## Table: band gaps for crystals of space group I-42m

The table lists the band gaps of 15 crystals of space group I-42m, calculated with PBE in CP2K. Before these calculations, each structure was relaxed with r2SCAN. Do not count the mean atomic mass among the results. You can work it out from the formula.

| crystal | band gap (eV) | mean atomic mass (u) |
|---|---|---|
| SrNbAl2O6 | 0.000 | 33 |
| LaScAl2O6 | 2.999 | 33 |
| NaLaTi2O6 | 2.034 | 35 |
| LaYAl2O6 | 3.589 | 38 |
| BaZrAl2O6 | 3.059 | 38 |
| VCu3O4 | 0.234 | 38 |
| Rb3NbO8 | 2.869 | 40 |
| LuYAl2O6 | 3.822 | 41 |
| NaLaZr2O6 | 3.674 | 44 |
| Zr2HfTiO8 | 3.441 | 45 |
| ZrAl2PbO6 | 1.877 | 45 |
| NaLaSn2O6 | 1.868 | 50 |
| Cs3TaO8 | 3.174 | 59 |
| BaZr2PbO6 | 3.320 | 62 |
| GaInTl2Se4 | 0.551 | 114 |

Look at the band gap and mean atomic mass columns side by side. No clear trend appears in this set. For LuYAl2O6 the band gap is 3.822 eV. No crystal in the table goes above that. For SrNbAl2O6 it is 0.000 eV, and none goes below.

With PBE, calculated band gaps usually come out below the measured ones.